Results for rubidium-doped crystals that contain oxygen: gap between filled and empty levels, distance to the site's neighbours and change in volume per atom

The table lists the gap between filled and empty levels, distance to the site's neighbours and change in volume per atom of 12 rubidium-doped crystals that contain oxygen, which we calculate with PBEsol in VASP.

| crystal | crystal structure | defect | gap between filled and empty levels (eV) | mean distance to neighbours (Å) | change in volume (%) |
|---|---|---|---|---|---|
| KBrO3 | R3m | Rb-doped, cell of 35 atoms | 3.538 | 3.05 | 0.78 |
| Ba2TiPbO6 | Fm-3m | Rb-doped, cell of 30 atoms | 0.000 | 2.97 | 0.25 |
| SrTiO3 | cubic perovskite | Rb-doped, cell of 40 atoms | 0.000 | 2.83 | 0.60 |
| Ba2ZrPbO6 | Fm-3m | Rb-doped, cell of 40 atoms | 0.000 | 3.07 | 0.31 |
| K2MoO4 | C2/m | Rb-doped, cell of 28 atoms | 4.313 | 2.88 | 1.45 |
| K3GaO3 | C2/m | Rb-doped, cell of 28 atoms | 2.744 | 2.84 | 1.05 |
| BaZrO3 | cubic perovskite | Rb-doped, cell of 40 atoms | 0.000 | 3.03 | 0.11 |
| KBe2BO3F2 | R32 | Rb-doped, cell of 36 atoms | 6.128 | 2.83 | 1.80 |
| K3NaS2O8 | P-3m1 | Rb-doped, cell of 42 atoms | 5.445 | 2.68 | 1.19 |
| KClO3 | R3m | Rb-doped, cell of 35 atoms | 5.038 | 3.01 | 1.08 |
| CsHSO4 | P2_1/c | Rb-doped, cell of 28 atoms | 5.619 | 3.23 | -2.27 |
| Ba2ZnTeO6 | Fm-3m | Rb-doped, cell of 30 atoms | 0.000 | 2.92 | 0.27 |

The distance to the site's neighbours tends to fall as the change in volume per atom rises: where the change in volume per atom is larger, the distance to the site's neighbours is mostly smaller. The tendency does not hold for Rb-doped KBrO3 and Rb-doped Ba2TiPbO6. Although Rb-doped KBrO3 has the larger change in volume per atom of the two, 0.78 % against 0.25 %, its distance to the site's neighbours of 3.05 Å is larger than the 2.97 Å of Rb-doped Ba2TiPbO6. Of all entries, Rb-doped CsHSO4 shows the largest distance to the site's neighbours (3.23 Å) and Rb-doped K3NaS2O8 the smallest distance to the site's neighbours (2.68 Å). We split the table into the 6 crystals that contain potassium and the others. The mean distance to the site's neighbours is 2.88 Å for the first group and 3.01 Å for the second.